## Computed minimum direct gap and effective electron mass, crystals that contain hafnium

Scope: 13 crystals that contain hafnium. Quantities: minimum direct gap and effective electron mass. Method: rev-vdW-DF2, run in CP2K 2026.2. The geometries used here come from an earlier relaxation with r2SCAN. The mean atomic mass is not a calculated result. It follows from the chemical formula.

```json
[
  {"crystal": "Zr2HfTiO8", "structure": "I-42m", "mean atomic mass (u)": 45, "minimum direct gap (eV)": 3.56, "electron mass (mₑ)": 2.93},
  {"crystal": "Sr3Zr2HfO9", "structure": "P4/mmm", "mean atomic mass (u)": 51, "minimum direct gap (eV)": 3.72, "electron mass (mₑ)": 0.49},
  {"crystal": "HfSi3O8", "structure": "P2/m", "mean atomic mass (u)": 33, "minimum direct gap (eV)": 1.80, "electron mass (mₑ)": 0.79},
  {"crystal": "CaHfO3", "structure": "cubic perovskite", "mean atomic mass (u)": 53, "minimum direct gap (eV)": 4.20, "electron mass (mₑ)": 0.51},
  {"crystal": "Hf3N2O3", "structure": "Cmcm", "mean atomic mass (u)": 76, "minimum direct gap (eV)": 3.58, "electron mass (mₑ)": 0.93},
  {"crystal": "BaSrHf2O6", "structure": "P4/mmm", "mean atomic mass (u)": 68, "minimum direct gap (eV)": 4.05, "electron mass (mₑ)": 0.46},
  {"crystal": "Hf3Si3N8", "structure": "R3", "mean atomic mass (u)": 52, "minimum direct gap (eV)": 2.80, "electron mass (mₑ)": 0.90},
  {"crystal": "HfZnAl2N4", "structure": "Pm", "mean atomic mass (u)": 44, "minimum direct gap (eV)": 2.52, "electron mass (mₑ)": 0.33},
  {"crystal": "Ba2ZrHfO6", "structure": "Fm-3m", "mean atomic mass (u)": 64, "minimum direct gap (eV)": 3.32, "electron mass (mₑ)": 0.47},
  {"crystal": "Zr2HfTiO8", "structure": "C222", "mean atomic mass (u)": 45, "minimum direct gap (eV)": 2.91, "electron mass (mₑ)": 0.84},
  {"crystal": "HfGeTe4", "structure": "Cmc2_1", "mean atomic mass (u)": 127, "minimum direct gap (eV)": 0.51, "electron mass (mₑ)": 0.33},
  {"crystal": "Na2Hf3Cl8", "structure": "R3m", "mean atomic mass (u)": 67, "minimum direct gap (eV)": 0.51, "electron mass (mₑ)": 0.74},
  {"crystal": "Hf2GeSnO8", "structure": "Cmmm", "mean atomic mass (u)": 56, "minimum direct gap (eV)": 1.95, "electron mass (mₑ)": 0.34}
]
```

In this table, the mean atomic mass and the effective electron mass show no clear relation.